The table below lists the change in volume per atom and substitution energy of 11 gallium-doped crystals, calculated with r2SCAN in the unnamed plane-wave code.

| crystal | crystal structure | defect | change in volume (%) | substitution energy (eV) |
|---|---|---|---|---|
| Pt2Bi2O7 | Fd-3m | Ga-doped, cell of 44 atoms | -0.8 | -3.13 |
| Cd5HgO6 | C2/m | Ga-doped, cell of 36 atoms | -0.8 | -1.32 |
| Si5Sn3 | Amm2 | Ga-doped, cell of 32 atoms | -1.5 | -0.49 |
| YSi2 | I4_1/amd | Ga-doped, cell of 54 atoms | 0.2 | -0.42 |
| MgZn5O6 | P3m1 | Ga-doped, cell of 36 atoms | 0.7 | 0.09 |
| MgZnO2 | P3m1 | Ga-doped, cell of 32 atoms | 0.9 | 0.37 |
| Si4GeC3 | P-43m | Ga-doped, cell of 64 atoms | 0.3 | 0.91 |
| ThIr | Cmcm | Ga-doped, cell of 24 atoms | 1.1 | 1.11 |
| ZnCdTeSe | Cm | Ga-doped, cell of 24 atoms | 1.6 | 1.13 |
| ZnS | P6_3mc | Ga-doped, cell of 32 atoms | 1.4 | 1.94 |
| SiGeO4 | Cmmm | Ga-doped, cell of 48 atoms | 1.7 | 4.35 |

Taken as a whole, the table shows a tendency for the change in volume per atom to be larger in crystals whose substitution energy is higher. For Ga-doped Si5Sn3 (substitution energy -0.49 eV, change in volume per atom -1.5 %) and Ga-doped Pt2Bi2O7 (substitution energy -3.13 eV, change in volume per atom -0.8 %), the tendency fails: the higher substitution energy belongs to Ga-doped Si5Sn3, yet its change in volume per atom is smaller. The substitution energy is highest for Ga-doped SiGeO4 and lowest for Ga-doped Pt2Bi2O7, with values of 4.35 eV and -3.13 eV. These are neutral defects, and the energies assume that atoms are exchanged with the pure elements.